Below, the table shows the densities of states near the Fermi level of 14 crystals that contain calcium, as we calculate them with r2SCAN in GPAW. The crystal structures come from an earlier relaxation with PBE. We do not calculate the mean atomic mass. We take it from the formula of each crystal.

```json
[
  {"crystal": "CaV2C2", "structure": "P4mm", "DOS within 0.2 eV of the Fermi level (states/eV per atom)": 0.53, "mean atomic mass (u)": 33.2},
  {"crystal": "CaFeCoSb2", "structure": "I-4m2", "DOS within 0.2 eV of the Fermi level (states/eV per atom)": 0.49, "mean atomic mass (u)": 79.7},
  {"crystal": "CaLuAl4Ge4", "structure": "P2/m", "DOS within 0.2 eV of the Fermi level (states/eV per atom)": 0.19, "mean atomic mass (u)": 61.3},
  {"crystal": "CaPd2As2", "structure": "I4/mmm", "DOS within 0.2 eV of the Fermi level (states/eV per atom)": 0.37, "mean atomic mass (u)": 80.6},
  {"crystal": "BaCaAl8", "structure": "Cmmm", "DOS within 0.2 eV of the Fermi level (states/eV per atom)": 0.23, "mean atomic mass (u)": 39.3},
  {"crystal": "CaLiAlAs2", "structure": "Pmmm", "DOS within 0.2 eV of the Fermi level (states/eV per atom)": 0.45, "mean atomic mass (u)": 44.8},
  {"crystal": "CaPd2Ge2", "structure": "I4/mmm", "DOS within 0.2 eV of the Fermi level (states/eV per atom)": 0.52, "mean atomic mass (u)": 79.6},
  {"crystal": "CaFeCoP2", "structure": "I-4m2", "DOS within 0.2 eV of the Fermi level (states/eV per atom)": 0.41, "mean atomic mass (u)": 43.4},
  {"crystal": "CaFe2AsP", "structure": "I4mm", "DOS within 0.2 eV of the Fermi level (states/eV per atom)": 0.44, "mean atomic mass (u)": 51.5},
  {"crystal": "CaFeCoBi2", "structure": "I-4m2", "DOS within 0.2 eV of the Fermi level (states/eV per atom)": 0.55, "mean atomic mass (u)": 114.6},
  {"crystal": "Ca2ZnGe3H2", "structure": "Pm", "DOS within 0.2 eV of the Fermi level (states/eV per atom)": 0.01, "mean atomic mass (u)": 45.7},
  {"crystal": "CaPd2P2", "structure": "I4/mmm", "DOS within 0.2 eV of the Fermi level (states/eV per atom)": 0.36, "mean atomic mass (u)": 63.0},
  {"crystal": "CaAlAgAs2", "structure": "Pmmm", "DOS within 0.2 eV of the Fermi level (states/eV per atom)": 0.30, "mean atomic mass (u)": 65.0},
  {"crystal": "Ca2P", "structure": "R-3m", "DOS within 0.2 eV of the Fermi level (states/eV per atom)": 0.50, "mean atomic mass (u)": 37.0}
]
```

At 0.55 states/eV per atom, the density of states near the Fermi level of CaFeCoBi2 is the highest density of states near the Fermi level in the table. The lowest density of states near the Fermi level belongs to Ca2ZnGe3H2, with 0.01 states/eV per atom. In this table, the mean atomic mass and the density of states near the Fermi level show no clear relation.

These calculations cannot tell whether every crystal here can actually be made. Some exist only on paper.